## Minimum direct gaps in crystals that contain carbon

Here we collect the minimum direct gaps of 7 crystals that contain carbon. The values come from calculations with r2SCAN+D3(BJ), run in GPAW 26.7.0. The crystal structures had been relaxed with HSE06+D3 before these calculations. The mean atomic mass comes from the chemical formula, not from the calculations.

| crystal | minimum direct gap (eV) | mean atomic mass (u) |
|---|---|---|
| H4CSN2 (P2_1/c) | 4.8 | 10 |
| CO2 (Pbcn) | 7.3 | 15 |
| H4SeCN2 (P2_12_12) | 3.6 | 15 |
| TeH4CN2 (P2_1/c) | 3.6 | 21 |
| CS2 (Pbcn) | 3.4 | 25 |
| Se2C (Pbcn) | 2.6 | 57 |
| Te2C (Pbcn) | 1.2 | 89 |

- Of all crystals here, CO2 has the largest minimum direct gap, with 7.3 eV. At the other end is Te2C, with 1.2 eV.
- In most cases, a higher mean atomic mass comes with a smaller minimum direct gap.
- CO2 and H4CSN2 go against this trend. CO2 has the higher mean atomic mass of the two, 15 u against 10 u. Yet its minimum direct gap is larger: 7.3 eV against 4.8 eV.